### Table of ionisation energy and mean nearest-neighbour distance for single layers that contain selenium

The following values of ionisation energy and mean nearest-neighbour distance were obtained from rSCAN calculations in GPAW for 9 single layers that contain selenium.

| crystal | ionisation energy (eV) | mean nearest-neighbour distance (Å) |
|---|---|---|
| GaSe | 6.11 | 2.4531 |
| VSe2 | 5.96 | 2.4960 |
| GaInSeS | 6.24 | 2.5013 |
| MoSe2 | 5.62 | 2.5281 |
| WSe2 | 5.38 | 2.5315 |
| Hf2Se3S | 6.07 | 2.6068 |
| SnSe | 4.82 | 2.6981 |
| HfTeSe | 5.07 | 2.7449 |
| PbSe | 4.68 | 2.7853 |

In most cases, the crystals with a larger mean nearest-neighbour distance are those with a lower ionisation energy. An exception is found in Hf2Se3S and MoSe2: although the mean nearest-neighbour distance of Hf2Se3S is larger (2.6068 Å against 2.5281 Å), its ionisation energy is higher than that of MoSe2 (6.07 eV against 5.62 eV). Among these crystals, the mean nearest-neighbour distance of PbSe is the largest, at 2.7853 Å. That of GaSe is the smallest, at 2.4531 Å.